**Calculated band gap and volume per atom for crystals of space group Cmcm that contain magnesium**

For 8 crystals of space group Cmcm that contain magnesium, the band gap and volume per atom were calculated with PBE using Quantum ESPRESSO 7.5. The values are given below. Unlike the other columns, the mean atomic mass is taken from the formula rather than from the calculations.

```
crystal,band gap (eV),volume per atom (Å³),mean atomic mass (u)
MgHf2O5,4.906,13.59,58
SrMg2,0.000,32.13,45
MgZr2O5,4.329,13.75,36
MgTiCl3,0.000,21.93,36
MgGe2O5,2.164,11.04,31
MgMn2O4,0.360,9.79,28
MgTi2O4,0.000,9.98,26
MgTi2O5,2.826,11.66,25
```

- Of all entries, SrMg2 has the largest volume per atom, at 32.13 Å³, while MgMn2O4 has the smallest volume per atom, at 9.79 Å³.
- Where a crystal has a larger volume per atom than another, its mean atomic mass is in most cases higher as well.
- Exceptions exist, such as MgTiCl3 compared with MgHf2O5. The volume per atom of MgTiCl3 (21.93 Å³) is larger than that of MgHf2O5 (13.59 Å³), but its mean atomic mass (36 u) is lower than 58 u.
- The same is seen when MgTi2O5 is compared with MgMn2O4. Although the volume per atom of MgTi2O5 is larger (11.66 Å³ vs. 9.79 Å³), the mean atomic mass of MgTi2O5 is lower, at 25 u compared with 28 u for MgMn2O4.
- No monotonic change in volume per atom is seen when one element is replaced by the next one down its group: MgTi2O5 11.66 Å³, MgZr2O5 13.75 Å³, MgHf2O5 13.59 Å³.
- Although the volume per atom is nearly equal for MgHf2O5 (13.59 Å³) and MgZr2O5 (13.75 Å³), their mean atomic mass differs clearly: 58 u against 36 u.